Minimum direct gaps for a set of crystals of space group P6_3/mmc

VASP 6.6.1 calculations at the r2SCAN+rVV10 level gave the minimum direct gaps of 7 crystals of space group P6_3/mmc shown in the table. Structural relaxation had been carried out beforehand with rVV10. The mean atomic mass given in the table is obtained from the formula, not from the calculations.

```
crystal  minimum direct gap (eV)  mean atomic mass (u)
GaN                          1.8                    42
BN                           4.2                    12
WS2                          1.8                    83
MoTe2                        1.0                   117
WO2                          1.6                    72
WTe2                         1.0                   146
WSe2                         1.5                   114
```

For most crystals in the table, a larger minimum direct gap corresponds to a lower mean atomic mass. One exception is WS2. Its minimum direct gap is larger than that of WO2 (1.8 eV against 1.6 eV), but its mean atomic mass, 83 u, is higher than that of WO2, 72 u. For WO2 1.6 eV, WS2 1.8 eV, WSe2 1.5 eV, WTe2 1.0 eV, where only one element changes down its group, the minimum direct gap rises at some steps and falls at others.